**Density, formation energy and mean nearest-neighbour distance of crystals of three elements**

For 8 crystals of three elements, density, formation energy and mean nearest-neighbour distance were computed. The method was LDA, and the program was SIESTA. The table shows the results.

| crystal | structure | density (g/cm³) | formation energy (eV/atom) | mean nearest-neighbour distance (Å) |
|---|---|---|---|---|
| Bi4Te3S3 | R3m | 7.613 | −0.3853 | 2.95 |
| ScAlAg2 | Heusler | 7.149 | −0.4185 | 2.79 |
| Pb4Te3Se | C2/m | 8.490 | −0.4363 | 3.11 |
| VPt2Se6 | P-3m1 | 8.555 | −0.4390 | 2.50 |
| TiMoC | R3m | 7.049 | −0.4883 | 2.08 |
| Sn2Pb3S5 | C2/m | 6.853 | −0.6693 | 2.88 |
| PtIrSi2 | Pmn2_1 | 12.953 | −0.7917 | 2.39 |
| MgGeO3 | Cmcm | 5.321 | −2.4782 | 1.93 |

Where the formation energy is higher, the mean nearest-neighbour distance is mostly larger too. Compare VPt2Se6 and Sn2Pb3S5. For VPt2Se6, the formation energy is −0.4390 eV/atom, for Sn2Pb3S5 it is −0.6693 eV/atom. So the formation energy of VPt2Se6 is higher. But the mean nearest-neighbour distance of VPt2Se6, 2.50 Å, is smaller than that of Sn2Pb3S5, 2.88 Å. Bi4Te3S3 has the highest formation energy in the table, −0.3853 eV/atom. The lowest formation energy belongs to MgGeO3, with −2.4782 eV/atom.